The maximum zone-centre phonon frequency without LO shift, bulk modulus and elastic constant C11 of crystals that contain platinum

This section collects the maximum zone-centre phonon frequency without LO shift, bulk modulus and elastic constant C11 of 11 crystals that contain platinum. Every value was obtained from PET-OMAD-S calculations carried out in UPET 0.3.1.

| crystal | structure | max. phonon at Γ, no LO shift (cm⁻¹) | bulk modulus (GPa) | C11 (GPa) |
|---|---|---|---|---|
| PtTe2 | CdI2 type | 172 | 63 | 150.69 |
| AlPt | P2_13 | 334 | 183 | 286.85 |
| GaPt | P2_13 | 223 | 181 | 254.38 |
| Pt6BiSb | I4mm | 163 | 168 | 231.65 |
| CuPtSb2 | P-3m1 | 211 | 100 | 140.10 |
| Ti3Pt | Pm-3n | 312 | 151 | 247.31 |
| LiAl2Pt | Heusler | 418 | 121 | 143.51 |
| LiMgPt6 | P4/mmm | 360 | 179 | 261.16 |
| LiZnPtSn | F-43m | 333 | 106 | 112.04 |
| LiGa2Pt | Heusler | 344 | 111 | 113.05 |
| InPt5P | P4/mmm | 341 | 219 | 287.70 |

Sorting the crystals by bulk modulus reveals a general tendency for the elastic constant C11 to be higher where the bulk modulus is higher. A counterexample is provided by LiGa2Pt, whose bulk modulus of 111 GPa is higher than the 63 GPa of PtTe2, while its elastic constant C11 of 113.05 GPa is lower than that of PtTe2, which is 150.69 GPa.